## Results for films with (010) faces: band gap and ionisation energy

The table gives band gap and ionisation energy of 10 films with (010) faces. These are calculated values, obtained with PBE0@PBE in GPAW 26.7.0. The crystal structures were relaxed beforehand with PBEsol.

\begin{tabular}{lrrrr}
\hline
crystal & crystal structure & film & band gap (eV) & ionisation energy (eV) \\
\hline
Ga3InP4(010) & Cm & 9.8 Å & 2.30 & 6.05 \\
Ta2O5(010) & Cmmm & 6.5 Å & 4.45 & 7.21 \\
SiGe(010) & Cm & 5.9 Å, H-capped & 2.79 & 5.45 \\
AlGa2AsP2(010) & Imm2 & 7.8 Å & 2.51 & 6.12 \\
ZrHfO4(010) & Pc & 15.7 Å & 6.36 & 8.90 \\
Nb2O5(010) & Pmmn & 12.9 Å & 3.81 & 7.36 \\
PbF2(010) & Pnma & 5.8 Å & 6.45 & 7.59 \\
Ga2Se3(010) & Cc & 5.8 Å & 2.99 & 6.51 \\
SiGeO4(010) & Cmmm & 12.3 Å & 4.99 & 9.54 \\
MgGeN2(010) & Pna2\_1 & 10.0 Å & 4.15 & 6.76 \\
\hline
\end{tabular}

In most cases, a larger band gap goes with a higher ionisation energy. An exception: PbF2(010) has a larger band gap than SiGeO4(010) (6.45 eV, 4.99 eV), but a lower ionisation energy (7.59 eV, 9.54 eV).